Calculated minimum direct gap, electron affinity and ionisation energy of films with (110) faces

The table lists the minimum direct gap, electron affinity and ionisation energy of 6 films with (110) faces, all calculated with HSE06 in VASP. All calculations start from structures previously relaxed with r2SCAN.

| crystal | crystal structure | film | minimum direct gap (eV) | electron affinity (eV) | ionisation energy (eV) |
|---|---|---|---|---|---|
| Cs2PtH3F3(110) | Fmm2 | 9.3 Å | 3.9 | 2.4 | 6.3 |
| CsNa2Bi(110) | Heusler | 5.7 Å | 0.4 | 1.8 | 2.2 |
| YN(110) | rock salt | 8.6 Å | 0.9 | 2.3 | 3.0 |
| YScInN3(110) | I4mm | 9.4 Å | 1.8 | 2.4 | 4.2 |
| AlN(110) | rock salt | 15.7 Å | 2.5 | 3.0 | 5.4 |
| AlP(110) | zinc blende | 13.5 Å | 2.2 | 4.4 | 6.2 |

At 3.9 eV, the minimum direct gap of Cs2PtH3F3(110) is the largest in the set. That of CsNa2Bi(110), 0.4 eV, is the smallest. The ionisation energy and the minimum direct gap tend to rise together: crystals with a higher ionisation energy mostly show a larger minimum direct gap. With an ionisation energy of 6.2 eV, AlP(110) exceeds AlN(110) (5.4 eV) in this respect, yet the minimum direct gap of AlP(110), 2.2 eV, is smaller than that of AlN(110), 2.5 eV.